## A comparison of transverse speed of sound, elastic constant C11, Grüneisen parameter and elastic constant C44 across crystals of the CsCl type

The table below lists the transverse speed of sound, elastic constant C11, Grüneisen parameter and elastic constant C44 of 6 crystals of the CsCl type, all calculated with PBE in VASP.

| crystal | transverse speed of sound (km/s) | C11 (GPa) | Grüneisen parameter at 300 K | C44 (GPa) |
|---|---|---|---|---|
| GaIr | 1.643 | 248.3 | 2.632 | 61.0 |
| NbW | 2.428 | 375.1 | 1.733 | 66.3 |
| InPd | 1.657 | 131.4 | 2.984 | 45.0 |
| MgAg | 2.202 | 81.2 | 2.013 | 48.9 |
| AlNi | 3.496 | 204.8 | 1.967 | 117.3 |
| GaCo | 2.724 | 220.3 | 2.161 | 106.8 |

The Grüneisen parameter is largest for InPd, at 2.984, and smallest for NbW, at 1.733. In most cases a larger Grüneisen parameter goes with a lower transverse speed of sound. InPd goes against this. Its Grüneisen parameter is larger than that of GaIr (2.984 against 2.632), yet its transverse speed of sound is higher (1.657 km/s against 1.643 km/s).